The table lists the elastic constant C13, minimum optical phonon frequency, elastic constant C33 and maximum zone-centre phonon frequency without LO shift of 17 crystals of three elements, calculated with MACE-MPA-0 in MACE.

| crystal | structure | C13 (GPa) | min. optical phonon at Γ (cm⁻¹) | C33 (GPa) | max. phonon at Γ, no LO shift (cm⁻¹) |
|---|---|---|---|---|---|
| TiTaC | P-3m1 | 97.3 | 53 | 350 | 551.6 |
| LiLaIn6 | P4/mmm | 27.4 | 49 | 56 | 218.1 |
| SrPd4O8 | R-3m | 59.3 | 76 | 87 | 493.6 |
| Al2CoAg | P4mm | 90.7 | 120 | 147 | 293.6 |
| ScNbSn4 | I422 | 37.7 | 51 | 82 | 240.5 |
| MgNi4S6 | R-3 | 70.7 | 83 | 153 | 347.5 |
| CoRu2W | P4/mmm | 250.3 | 124 | 399 | 193.0 |
| Sc6VTe2 | P-62m | 48.0 | 77 | 86 | 186.8 |
| NiPtIr6 | P-6m2 | 223.1 | 72 | 440 | 185.9 |
| Co3NiRu4 | P4/mmm | 248.9 | 105 | 309 | 213.1 |
| Sc2TlP3 | P-6m2 | 34.0 | 58 | 119 | 297.3 |
| BeTeO4 | I-4 | 26.0 | 165 | 60 | 788.9 |
| LaYO3 | P3m1 | 80.8 | 107 | 139 | 457.0 |
| TiNbC | R3m | 86.1 | 182 | 236 | 564.1 |
| CoNi2Ru | R3m | 113.0 | 90 | 459 | 257.1 |
| LaGeAs | I-4m2 | 52.7 | 36 | 122 | 161.5 |
| Ti2AlGa | P4/mmm | 101.6 | 143 | 180 | 285.4 |

Range of the elastic constant C13: from 26.0 GPa for BeTeO4 to 250.3 GPa for CoRu2W. A higher elastic constant C13 mostly goes with a higher elastic constant C33 in this table. Compare CoRu2W and CoNi2Ru: elastic constant C13 250.3 GPa against 113.0 GPa, elastic constant C33 399 GPa against 459 GPa. Despite the higher elastic constant C13, CoRu2W has the lower elastic constant C33. Sc6VTe2 and Sc2TlP3 also go against the tendency. The elastic constant C13 of Sc6VTe2 is higher (48.0 GPa vs. 34.0 GPa), but its elastic constant C33 (86 GPa) is lower than that of Sc2TlP3 (119 GPa). The 3 crystals that contain ruthenium have a mean elastic constant C13 of 204.1 GPa, the others one of 74.0 GPa.